### Table of formation energy, effective electron mass and mean nearest-neighbour distance for crystals that contain bismuth

The table lists formation energy, effective electron mass and mean nearest-neighbour distance for 14 crystals that contain bismuth. All values were calculated with PBEsol in VASP.

\begin{tabular}{lrrr}
\hline
crystal & formation energy (eV/atom) & electron mass (mₑ) & mean nearest-neighbour distance (Å) \\
\hline
Li2BiPO6 (R3) & -1.71 & 0.55 & 1.83 \\
TaBi2AsO8 (P2/c) & -1.76 & 0.76 & 1.88 \\
Si2Bi2O7 (Fd-3m) & -1.99 & 0.37 & 1.94 \\
LaAl2Bi5O12 (Cm) & -2.00 & 0.57 & 2.02 \\
La2AlBiO6 (I4/m) & -2.73 & 0.91 & 2.05 \\
Sr2TaBiO6 (C2/m) & -2.64 & 0.48 & 2.13 \\
CaBi2O6 (Pmn2\_1) & -1.34 & 0.91 & 2.13 \\
NaZr2BiO6 (P4/mmm) & -2.57 & 0.41 & 2.21 \\
Al6BiSbAs4 (C222) & -0.25 & 0.10 & 2.52 \\
NaBiS2 (I4\_1/amd) & -0.75 & 0.14 & 2.80 \\
BaCa2PbBiSbS (I4mm) & -1.02 & 0.28 & 2.90 \\
NaBiSe2 (R-3m) & -0.73 & 0.16 & 2.96 \\
BaYbMg4Bi4 (C2/m) & -0.59 & 0.03 & 3.00 \\
BaMg2Bi2 (P-3m1) & -0.65 & 0.05 & 3.07 \\
\hline
\end{tabular}

The table shows a tendency. As the effective electron mass grows, the mean nearest-neighbour distance mostly falls. One exception is La2AlBiO6. Its effective electron mass of 0.91 mₑ exceeds the 0.55 mₑ of Li2BiPO6. Its mean nearest-neighbour distance, 2.05 Å, is nevertheless larger than the 1.83 Å of Li2BiPO6. The comparison of CaBi2O6 with Si2Bi2O7 gives one more exception. The effective electron mass is 0.91 mₑ for CaBi2O6 and 0.37 mₑ for Si2Bi2O7, so CaBi2O6 has the larger value. The mean nearest-neighbour distance is 2.13 Å for CaBi2O6 and 1.94 Å for Si2Bi2O7, which makes it larger for CaBi2O6. Split the table by whether the crystals contain oxygen. The 8 that do have a mean effective electron mass of 0.62 mₑ. The others have a mean of 0.13 mₑ.